Here you find 13 crystals of space group C2/m with their mean nearest-neighbour distance and maximum zone-centre phonon frequency without LO shift, each calculated with PET-OMat-S+D3(BJ) in UPET 0.3.1.

| crystal | mean nearest-neighbour distance (Å) | max. phonon at Γ, no LO shift (cm⁻¹) |
|---|---|---|
| NbBiI8 | 2.8504 | 207.7 |
| GaCuI4 | 2.7464 | 179.5 |
| Sc3In2N5 | 2.2426 | 587.1 |
| InCuF4 | 2.0569 | 454.4 |
| Sb4Te3S3 | 2.7744 | 244.4 |
| Sb6Te8S | 2.9870 | 170.2 |
| ZrSeS | 2.5940 | 314.5 |
| B2PN | 1.5596 | 1214.9 |
| GaSe | 2.4751 | 292.4 |
| Sb2Te2Se | 2.8020 | 177.2 |
| CaCdBr4 | 2.8263 | 219.8 |
| ZrHfSe4 | 2.6714 | 244.9 |
| InTe | 2.8731 | 179.5 |

The mean nearest-neighbour distance and the maximum zone-centre phonon frequency without LO shift mostly move in opposite directions: where the mean nearest-neighbour distance is larger, the maximum zone-centre phonon frequency without LO shift is usually lower. CaCdBr4 and GaCuI4 go against the tendency. The mean nearest-neighbour distance of CaCdBr4 is larger (2.8263 Å, compared with 2.7464 Å), and still its maximum zone-centre phonon frequency without LO shift is higher: 219.8 cm⁻¹ compared with 179.5 cm⁻¹. The mean nearest-neighbour distance is largest for Sb6Te8S, at 2.9870 Å, and smallest for B2PN, at 1.5596 Å.